## Bulk modulus and formation energy of crystals of three elements

The table below lists the bulk modulus and formation energy of 17 crystals of three elements, which we calculate with PET-OMat-S in UPET 0.3.1. We take the mean atomic mass from the formula, not from the calculations.

| crystal | structure | bulk modulus (GPa) | formation energy (eV/atom) | mean atomic mass (u) |
|---|---|---|---|---|
| TaNb3C4 | Cmmm | 292.68 | -0.5534 | 63.46 |
| V2CN | P-6m2 | 246.68 | -0.7572 | 31.98 |
| CrFeB | Fmmm | 222.97 | -0.3226 | 39.55 |
| VAlFe2 | Heusler | 215.53 | -0.4336 | 47.40 |
| Sc4InN5 | Immm | 186.80 | -1.5013 | 36.47 |
| Fe2NiPt | Pmmm | 177.24 | -0.1458 | 91.37 |
| AlGa2N3 | P3m1 | 175.21 | -0.8286 | 34.74 |
| Fe3Co2Ni | P4/mmm | 163.51 | -0.0095 | 57.35 |
| SiSnC2 | P6_3mc | 156.70 | 0.4089 | 42.70 |
| ZrGeN2 | R-3m | 138.07 | -0.5937 | 47.97 |
| Fe2PdPt | Pmm2 | 127.26 | -0.1399 | 103.30 |
| TiAl2Co | Pmn2_1 | 127.01 | -0.3981 | 40.19 |
| CrCuTe2 | P4/mmm | 63.35 | 0.0178 | 92.69 |
| NaZrS2 | R3m | 58.14 | -1.5060 | 44.58 |
| ZnCd3N | Pm-3m | 56.00 | 0.4774 | 83.32 |
| Ge3Pb4C | Amm2 | 41.83 | 0.6345 | 132.34 |
| Au2SiS3 | Cc | 15.76 | -0.3498 | 86.37 |

Crystals with a higher mean atomic mass mostly have a higher formation energy as well. Compare Au2SiS3 with SiSnC2: Au2SiS3 has the higher mean atomic mass, 86.37 u against 42.70 u, while its formation energy of -0.3498 eV/atom is lower than the 0.4089 eV/atom of SiSnC2.